Listed are 8 crystals of space group R-3m with their minimum direct gaps, as calculated by GLLB-SC in GPAW. Prior to these calculations, the structures had been relaxed with PBEsol. The mean atomic mass follows directly from the formula of each crystal and is not a calculated result.

```
crystal     minimum direct gap (eV)  mean atomic mass (u)
RbYO2                          7.44                  51.6
Zn2AlGa3O8                     5.17                  35.4
Ca2BrN                         4.89                  43.5
ScInN2                         3.96                  46.9
PtPbF6                         3.67                  64.5
Mg2Pt3O8                       3.14                  58.6
AlGaAu6F12                     0.84                  75.3
SnPbTe2                        0.66                 145.3
```

For RbYO2, a minimum direct gap of 7.44 eV is obtained, the largest in the table. The smallest, 0.66 eV, is obtained for SnPbTe2. On the whole, the minimum direct gap is smaller where the mean atomic mass is higher, although the tendency is not strict. One departure from this is found for RbYO2 compared with Ca2BrN. The mean atomic mass is higher for RbYO2 (51.6 u against 43.5 u), but the minimum direct gap is larger (7.44 eV against 4.89 eV). Among the 3 crystals that contain oxygen, the minimum direct gap averages 5.25 eV, against 2.80 eV among the others.